Films that contain aluminium: band gap and electron affinity

The table lists the band gap and electron affinity of 14 films that contain aluminium, as calculated with optB86b-vdW in VASP. Prior to these calculations, the structures were relaxed with PBEsol.

| crystal | crystal structure | film | band gap (eV) | electron affinity (eV) |
|---|---|---|---|---|
| NaAlO2(11-20) | R-3m | 4.3 Å | 2.22 | 2.63 |
| AlP(11-20) | wurtzite | 9.7 Å | 1.88 | 4.06 |
| AlGa2N3(11-20) | P3m1 | 9.5 Å | 1.86 | 4.04 |
| ZnAlPS(11-20) | – | 13 Å, P at the surface | 1.79 | 4.17 |
| Zn7Al7As2P5S7(11-20) | – | 13 Å, As at the surface | 1.77 | 4.12 |
| Zn7Al7P5S7N2(11-20) | – | 13 Å, N at the surface | 1.73 | 3.79 |
| Zn7Al7Sb2P5S7(11-20) | – | 13 Å, Sb at the surface | 1.54 | 4.05 |
| AlSb(110) | zinc blende | 4.4 Å | 1.40 | 3.86 |
| Al2S3(0001) | R-3c | 10.9 Å | 1.37 | 5.75 |
| Al6AsP4N(100) | – | 8 Å, N at the surface | 1.33 | 4.08 |
| Al3AsP2(100) | – | 8 Å, As at the surface | 1.31 | 4.48 |
| Al6SbAsP4(100) | – | 8 Å, Sb at the surface | 1.19 | 4.43 |
| AlInAs2(11-20) | R3m | 12.5 Å | 1.03 | 4.20 |
| AlTlAsP(11-20) | P3m1 | 10.3 Å | 0.63 | 4.44 |

Among the listed crystals, the electron affinity is largest for Al2S3(0001), at 5.75 eV, and smallest for NaAlO2(11-20), at 2.63 eV. In general, the electron affinity is smaller where the band gap is larger. AlP(11-20) and Zn7Al7P5S7N2(11-20) go against this. Although the band gap of AlP(11-20) (1.88 eV) is larger than that of Zn7Al7P5S7N2(11-20) (1.73 eV), a larger electron affinity is obtained for AlP(11-20): 4.06 eV against 3.79 eV.